# Computed density and mean nearest-neighbour distance for crystals that contain selenium

For 7 crystals that contain selenium, the density and mean nearest-neighbour distance were calculated with PET-OMAD-S using UPET, and the results are given in the following table. The mean atomic mass was determined from the chemical formula and not from the calculations.

| crystal | density (g/cm³) | mean atomic mass (u) | mean nearest-neighbour distance (Å) |
|---|---|---|---|
| MgZn3Se4 (P3m1) | 4.78 | 67 | 2.4528 |
| Zn2Cd2TeSe2S (P2) | 5.45 | 84 | 2.4678 |
| Ca2Ge2Te3Se3 (Cm) | 5.09 | 85 | 2.7353 |
| CuPtSeO (R3m) | 10.56 | 88 | 2.0692 |
| Cu2HgPbSeS3 (Cc) | 6.60 | 89 | 2.3501 |
| Cs2ScAsSe (P-6m2) | 3.92 | 93 | 3.0490 |
| Cd4Te3Se (R3m) | 5.79 | 114 | 2.7430 |

Crystals with a higher density tended to have a smaller mean nearest-neighbour distance. Compared with MgZn3Se4, Cd4Te3Se had a higher density, 5.79 g/cm³ against 4.78 g/cm³, and yet a larger mean nearest-neighbour distance, 2.7430 Å against 2.4528 Å, contrary to the tendency. The largest mean nearest-neighbour distance in the table was that of Cs2ScAsSe (3.0490 Å), and the smallest was that of CuPtSeO (2.0692 Å).